Crystals of three elements: maximum atomic spin moments

Below are the maximum atomic spin moments of 13 crystals of three elements. We calculated them with WC, using FLEUR. Structural relaxation was done first, with PBE, not with the method used for the values here. Mean atomic mass comes from the chemical formula alone. No calculation was needed for it.

\begin{tabular}{lrrr}
\hline
crystal & structure & max. spin moment of an atom (μB) & mean atomic mass (u) \\
\hline
CePd2P2 & I4/mmm & 0.46 & 82.98 \\
PdRuOs4 & Cmme & 0.54 & 161.40 \\
Ta2GaFe3 & P6\_3/mmc & 1.57 & 99.86 \\
Hf3TaFe8 & P3m1 & 1.70 & 96.93 \\
Co10NiPd & P3m1 & 1.79 & 62.87 \\
HfMn6Sn6 & P6/mmm & 2.34 & 93.88 \\
FeCoNi & Pmm2 & 2.41 & 57.82 \\
Fe4Ni2Cu & R-3m & 2.71 & 57.76 \\
Fe3Ni4Hg & Pmmm & 2.79 & 75.36 \\
Fe2PdPt & Cmcm & 2.99 & 103.30 \\
MnNi9Pt2 & P4/mmm & 3.27 & 81.11 \\
MnCrTe2 & P4/mmm & 4.18 & 90.53 \\
Eu2TeS & P4/mmm & 6.80 & 115.90 \\
\hline
\end{tabular}

The maximum atomic spin moment ranges from 0.46 μB for CePd2P2 to 6.80 μB for Eu2TeS. Knowing the mean atomic mass of a crystal here does not help to guess its maximum atomic spin moment. 4 crystals in the table contain palladium. Their mean maximum atomic spin moment is 1.45 μB. The rest average 3.09 μB.